# Crystals of space group Cmcm and their calculated formation energy and band gap

For each of 13 crystals of space group Cmcm, the workflow calculated the formation energy and band gap with r2SCAN, using VASP. The results are collected in the following table.

\begin{tabular}{lrr}
\hline
crystal & formation energy (eV/atom) & band gap (eV) \\
\hline
Th3Cd5 & -0.139 & 0.000 \\
LiAgPdH2 & -0.203 & 0.000 \\
TaAgS3 & -0.802 & 0.000 \\
Cu2S & -0.217 & 0.000 \\
NaMg2 & 0.098 & 0.000 \\
Ti2V & 0.112 & 0.000 \\
ThGe2 & -0.659 & 0.000 \\
CuI & -0.028 & 0.468 \\
AgPbI3 & -0.632 & 1.928 \\
MgSnO3 & -2.203 & 2.784 \\
BaZr2SnO6 & -3.141 & 2.815 \\
NaTaO3 & -2.928 & 2.908 \\
NaBBr4 & -1.076 & 4.862 \\
\hline
\end{tabular}

Looking at the formation energy column, Ti2V stands at the top with 0.112 eV/atom, whereas BaZr2SnO6, at -3.141 eV/atom, has the lowest formation energy of the table. In general, a higher formation energy goes along with a smaller band gap in these crystals, with some exceptions. Not every pair fits the tendency. The formation energy of CuI (-0.028 eV/atom) is higher than that of TaAgS3 (-0.802 eV/atom), but the band gap of CuI, 0.468 eV, is larger than the 0.000 eV found for TaAgS3.